The table lists the density and band gap of 8 crystals of space group P6_3/mmc, which we calculate with r2SCAN in VASP.

| crystal | density (g/cm³) | band gap (eV) |
|---|---|---|
| KBr | 2.21 | 4.77 |
| KI | 2.48 | 4.35 |
| KF | 2.10 | 5.95 |
| KCl | 1.60 | 5.35 |
| Y2Sn | 5.95 | 0.00 |
| I | 3.70 | 0.00 |
| Y | 4.42 | 0.00 |
| HgTe | 7.50 | 0.00 |

A larger band gap tends to go with a lower density in this set. An exception is KF, whose band gap of 5.95 eV is larger than that of KCl (5.35 eV), while its density, 2.10 g/cm³, is higher than that of KCl, 1.60 g/cm³. The series KF 5.95 eV, KCl 5.35 eV, KBr 4.77 eV, KI 4.35 eV shows a steady fall in the band gap as the element changes down its group. For the 4 crystals that contain potassium, the mean band gap is 5.10 eV, while the remaining crystals average 0.00 eV.